**Crystals of two elements: c-axis product of resistivity and mean free path, electron mean free path at 300 K and c-axis Drude plasma energy**

The table below lists the c-axis product of resistivity and mean free path, electron mean free path at 300 K and c-axis Drude plasma energy of 16 crystals of two elements, all calculated with PBEsol in the unnamed plane-wave code.

```json
[
  {"crystal": "Pt3W", "structure": "I4/mmm", "c-axis product of resistivity and mean free path (×10⁻¹⁶ Ω m²)": 14.5, "electron mean free path at 300 K (nm)": 6.1, "c-axis Drude plasma energy (eV)": 4.02},
  {"crystal": "Pt2Ge", "structure": "I4/mmm", "c-axis product of resistivity and mean free path (×10⁻¹⁶ Ω m²)": 6.7, "electron mean free path at 300 K (nm)": 23.2, "c-axis Drude plasma energy (eV)": 8.94},
  {"crystal": "V2Sn", "structure": "I4/mmm", "c-axis product of resistivity and mean free path (×10⁻¹⁶ Ω m²)": 12.1, "electron mean free path at 300 K (nm)": 6.5, "c-axis Drude plasma energy (eV)": 4.01},
  {"crystal": "V3Pd2", "structure": "I4/mmm", "c-axis product of resistivity and mean free path (×10⁻¹⁶ Ω m²)": 17.9, "electron mean free path at 300 K (nm)": 5.3, "c-axis Drude plasma energy (eV)": 3.39},
  {"crystal": "Al4Cu", "structure": "I4/m", "c-axis product of resistivity and mean free path (×10⁻¹⁶ Ω m²)": 5.9, "electron mean free path at 300 K (nm)": 14.1, "c-axis Drude plasma energy (eV)": 10.54},
  {"crystal": "NbMo2", "structure": "P4/mmm", "c-axis product of resistivity and mean free path (×10⁻¹⁶ Ω m²)": 7.5, "electron mean free path at 300 K (nm)": 16.9, "c-axis Drude plasma energy (eV)": 7.46},
  {"crystal": "V3W", "structure": "P4/mmm", "c-axis product of resistivity and mean free path (×10⁻¹⁶ Ω m²)": 4.2, "electron mean free path at 300 K (nm)": 3.5, "c-axis Drude plasma energy (eV)": 7.77},
  {"crystal": "CuRu5", "structure": "P-6m2", "c-axis product of resistivity and mean free path (×10⁻¹⁶ Ω m²)": 10.5, "electron mean free path at 300 K (nm)": 6.0, "c-axis Drude plasma energy (eV)": 4.79},
  {"crystal": "AlAg", "structure": "P-3m1", "c-axis product of resistivity and mean free path (×10⁻¹⁶ Ω m²)": 16.1, "electron mean free path at 300 K (nm)": 17.7, "c-axis Drude plasma energy (eV)": 5.85},
  {"crystal": "SrAg5", "structure": "P6/mmm", "c-axis product of resistivity and mean free path (×10⁻¹⁶ Ω m²)": 8.0, "electron mean free path at 300 K (nm)": 16.6, "c-axis Drude plasma energy (eV)": 8.03},
  {"crystal": "ZnPt", "structure": "P4/mmm", "c-axis product of resistivity and mean free path (×10⁻¹⁶ Ω m²)": 7.9, "electron mean free path at 300 K (nm)": 36.5, "c-axis Drude plasma energy (eV)": 8.79},
  {"crystal": "Ti3C2", "structure": "P-3m1", "c-axis product of resistivity and mean free path (×10⁻¹⁶ Ω m²)": 29.1, "electron mean free path at 300 K (nm)": 6.2, "c-axis Drude plasma energy (eV)": 2.36},
  {"crystal": "Re2W3", "structure": "R-3m", "c-axis product of resistivity and mean free path (×10⁻¹⁶ Ω m²)": 7.5, "electron mean free path at 300 K (nm)": 4.8, "c-axis Drude plasma energy (eV)": 7.53},
  {"crystal": "SrSi2", "structure": "CdI2 type", "c-axis product of resistivity and mean free path (×10⁻¹⁶ Ω m²)": 39.9, "electron mean free path at 300 K (nm)": 14.1, "c-axis Drude plasma energy (eV)": 2.85},
  {"crystal": "TaMo3", "structure": "P4/mmm", "c-axis product of resistivity and mean free path (×10⁻¹⁶ Ω m²)": 7.1, "electron mean free path at 300 K (nm)": 18.5, "c-axis Drude plasma energy (eV)": 7.81},
  {"crystal": "Ni3Sn", "structure": "I4/mmm", "c-axis product of resistivity and mean free path (×10⁻¹⁶ Ω m²)": 6.0, "electron mean free path at 300 K (nm)": 13.6, "c-axis Drude plasma energy (eV)": 6.32}
]
```

- Where the c-axis Drude plasma energy is higher, the c-axis product of resistivity and mean free path tends to be smaller.
- With a c-axis Drude plasma energy of 8.03 eV, SrAg5 outranks Ni3Sn at 6.32 eV. Its c-axis product of resistivity and mean free path, however, comes out larger: 8.0 ×10⁻¹⁶ Ω m² for SrAg5 against 6.0 ×10⁻¹⁶ Ω m² for Ni3Sn.
- No crystal here has a c-axis Drude plasma energy above that of Al4Cu, 10.54 eV, and none falls below that of Ti3C2, 2.36 eV.